This table records the volume per atom and density calculated for 7 crystals that contain fluorine. The unnamed code was used with PBE+D3(BJ) throughout.

```
crystal         structure  volume per atom (Å³)  density (g/cm³)
TaCuF3   cubic perovskite                  14.6             6.86
PbF2             fluorite                  17.7             7.68
BaBrF          PbFCl type                  25.2             5.18
Li2SnF3              P3m1                  11.7             4.48
CdF2             fluorite                  13.4             6.19
ZrF2                 P3m1                  16.0             4.46
Y2CF2               P-3m1                  14.7             5.16
```

Sorting the crystals by volume per atom did not bring the densities into any clear order. For density, the mean atomic mass in u was divided by the volume per atom in Å³. The result was multiplied by 1.6605 to express it in g/cm³.